**Computed volume per atom and density of crystals that contain silicon**

Here we look at 12 crystals that contain silicon. For each one the table gives volume per atom and density, calculated with r2SCAN using the unnamed code.

```
crystal        structure  volume per atom (Å³)  density (g/cm³)
Ca3SiSe             P3m1                 28.69             2.63
SiC              WC type                  8.98             3.71
GaSi3              Fm-3m                 15.24             4.19
ZrSiO4            P4/nbm                  9.75             5.20
TiVSi2Ge2             P2                 14.15             5.87
LaCoSi            P4/nmm                 20.15             6.21
Mn2Al2CoNiSi2      P-4m2                 10.96             6.39
ThCoSi3             I4mm                 16.33             7.63
HfTiSi            P4/nmm                 17.10             8.23
ZrNiPtSi2          I-4m2                 14.81             9.00
Ta6AlSiC4          P-6m2                 13.01            12.65
Pd2Ir2SiGe         P-6m2                 14.10            13.70
```

- Put the volume per atom column next to the density column and no pattern appears. In this set there is no clear link between them.
- We can compute density directly. Take the mean atomic mass in u, divide it by the volume per atom in Å³, and multiply by 1.6605. The result is in g/cm³.
- The volume per atom alone does not fix the density. TiVSi2Ge2 and Pd2Ir2SiGe have a similar volume per atom, 14.15 Å³ and 14.10 Å³, and still a clearly different density, 5.87 g/cm³ and 13.70 g/cm³.